## Computed band gap, ionisation energy and electron affinity of films with (110) faces

The table below contains 10 films with (110) faces. For each of them it gives the band gap, ionisation energy and electron affinity, which were calculated with LDA using CP2K. Before these calculations, all structures were relaxed with a different method, PBEsol.

```
crystal,crystal structure,film,band gap (eV),ionisation energy (eV),electron affinity (eV)
Pb3SeS2(110),I4/mmm,11.9 Å,0.96,4.7,3.701
Al2O3(110),C2/m,11.3 Å,2.67,5.7,3.042
GaAlN2(110),–,"8 Å, Al at the surface",0.80,4.6,3.822
Si(110),C2/m,"6.5 Å, H-capped",2.08,5.2,3.084
Sc3In2N5(110),I4/mmm,9.1 Å,0.75,4.5,3.775
ZnS(110),zinc blende,11.4 Å,2.26,6.1,3.797
KF(110),rock salt,9.4 Å,4.78,5.9,1.114
GaP(110),zinc blende,3.8 Å,1.74,5.7,3.984
Sc2InN3(110),I4/mmm,9.1 Å,1.13,4.5,3.329
Pb2TeSe(110),Pmc2_1,12.9 Å,0.62,4.8,4.202
```

The ionisation energy and the band gap tend to go together in this table: a higher ionisation energy usually comes with a larger band gap. Not every pair follows the trend. Pb2TeSe(110), whose ionisation energy is higher than that of Sc2InN3(110) (4.8 eV versus 4.5 eV), has a band gap of 0.62 eV, which is smaller than the 1.13 eV found for Sc2InN3(110). The mean band gap is 0.89 eV for the 3 crystals that contain nitrogen and 2.16 eV for all the others.